# Table of maximum atomic spin moment and density for crystals that contain praseodymium

For 20 crystals that contain praseodymium, the maximum atomic spin moment and density were computed with PBE, using VASP. The results are given in the table.

| crystal | max. spin moment of an atom (μB) | density (g/cm³) |
|---|---|---|
| Na2PrTe2F (Cmmm) | 2.01 | 4.0 |
| PrH3O3 (P6_3/m) | 1.89 | 4.6 |
| PrMg (CsCl type) | 2.19 | 4.6 |
| PrMg2Cd (Heusler) | 2.14 | 5.1 |
| PrYH6 (P4/mmm) | 1.94 | 5.3 |
| PrTiSO2 (P4/mmm) | 2.19 | 5.5 |
| PrIO (P4/nmm) | 1.89 | 5.6 |
| PrMnSO2 (P4/mmm) | 3.36 | 6.0 |
| PrAlSn (I4_1md) | 2.14 | 6.0 |
| CePrH6 (P4/mmm) | 2.03 | 6.0 |
| PrMgCd2 (Heusler) | 2.10 | 6.4 |
| PrTiO3 (R-3c) | 2.18 | 6.4 |
| PrAg2Si2 (I4/mmm) | 2.03 | 7.0 |
| PrZn5 (P6/mmm) | 2.07 | 7.2 |
| PrRu2Si2 (I4/mmm) | 1.94 | 7.7 |
| PrLuSn6 (P4/mmm) | 2.10 | 8.1 |
| PrCu3C2 (P6/mmm) | 2.05 | 8.2 |
| PrRh3C2 (P6/mmm) | 2.00 | 10.1 |
| PrRu3C2 (P6/mmm) | 1.84 | 10.2 |
| PrTl3 (Cu3Au type) | 2.17 | 10.9 |

In this table there is no clear relation between the density and the maximum atomic spin moment. PrMnSO2 has the largest maximum atomic spin moment in the table (3.36 μB), and PrRu3C2 the smallest (1.84 μB).